# Calculated band gaps of crystals that contain magnesium

I calculated the band gaps for 19 crystals that contain magnesium with HSE06, using VASP, and list the results below. All structures used here had first been relaxed with r2SCAN. Note on the table: the mean atomic mass is taken from the formula and is not a calculated quantity.

| crystal | mean atomic mass (u) | band gap (eV) |
|---|---|---|
| Mg2CdBi2 (P-3m1) | 115.8 | 0.0 |
| Ba2MgWS6 (Fm-3m) | 67.5 | 0.4 |
| BaMg2Bi2 (P-3m1) | 120.8 | 1.0 |
| MgZn2HgTe4 (P-4m2) | 108.3 | 1.6 |
| BaMg2As2 (P-3m1) | 67.2 | 1.7 |
| SrMg2As2 (P-3m1) | 57.2 | 2.0 |
| Mg4HfTiS8 (P222_1) | 41.4 | 2.1 |
| Mg2Zn2CdTe5 (Imm2) | 93.0 | 2.2 |
| MgSc2S4 (spinel) | 34.6 | 2.6 |
| MgZn4O5 (I-4m2) | 36.6 | 2.8 |
| Mg3Be2CdTe6 (Cm) | 80.7 | 2.9 |
| MgZn3O4 (Pmc2_1) | 35.6 | 3.0 |
| Mg2ZnCdO4 (R-3m) | 36.3 | 3.4 |
| MgZnO2 (P3m1) | 30.4 | 3.5 |
| MgS (rock salt) | 28.2 | 3.8 |
| Mg2FeH6 (Fm-3m) | 12.3 | 4.2 |
| MgScGaO4 (R3m) | 29.0 | 5.0 |
| MgO (wurtzite) | 20.2 | 5.2 |
| RbMgF3 (cubic perovskite) | 33.4 | 9.6 |

Crystals with a higher mean atomic mass mostly have a smaller band gap. Mg3Be2CdTe6 goes against this. Its mean atomic mass is higher than that of Mg4HfTiS8 (80.7 u against 41.4 u), yet its band gap is larger (2.9 eV against 2.1 eV). I see the same kind of exception when comparing Mg2Zn2CdTe5 with BaMg2As2. The mean atomic mass of Mg2Zn2CdTe5 is higher, 93.0 u against 67.2 u, yet the band gap of Mg2Zn2CdTe5 is larger, 2.2 eV against 1.7 eV for BaMg2As2.